Calculated longitudinal speed of sound, Debye temperature, bulk modulus and elastic constant C44 of crystals that contain yttrium

We calculated the longitudinal speed of sound, Debye temperature, bulk modulus and elastic constant C44 of 10 crystals that contain yttrium at the PBE level with the unnamed plane-wave code. The values are listed in the table below.

```
crystal           structure  longitudinal speed of sound (km/s)  elastic Debye temperature (K)  bulk modulus (GPa)  C44 (GPa)
Y2InTl5              I4/mmm                                 2.6                          139.1                  48       18.1
YCd4SbO4             P4/mmm                                 4.1                          252.5                  75       29.6
YCd4AsO4             P4/mmm                                 4.4                          287.9                  82       30.1
YTiO3      cubic perovskite                                 7.1                          488.9                 189       35.5
YScAlBiO6                R3                                 6.1                          457.4                 146       60.5
Y2Al8Co              P4/mmm                                 6.8                          526.3                  86       64.5
LiY2Si2              P4/mbm                                 5.9                          423.5                  69       68.9
Y2O3                   Ia-3                                 6.7                          478.3                 138       69.9
Y2ScAlO6              P-6m2                                 7.6                          576.4                 160       97.4
YSc3AlN5                R3m                                 8.9                          768.9                 193      127.5
```

There is a broad tendency for the elastic constant C44 to increase with the Debye temperature: entries with a higher Debye temperature mostly show a higher elastic constant C44. The trend does not hold for YTiO3 and LiY2Si2. The Debye temperature is higher for YTiO3 (488.9 K) than for LiY2Si2 (423.5 K), but the elastic constant C44 of YTiO3, 35.5 GPa, is lower than the 68.9 GPa of LiY2Si2. Y2Al8Co and Y2O3 also run counter to the trend: although the Debye temperature of Y2Al8Co is higher (526.3 K compared with 478.3 K), its elastic constant C44, at 64.5 GPa, is lower than that of Y2O3, at 69.9 GPa. YSc3AlN5 shows the highest elastic constant C44 of all entries, 127.5 GPa. At the other end of the range lies Y2InTl5, with 18.1 GPa.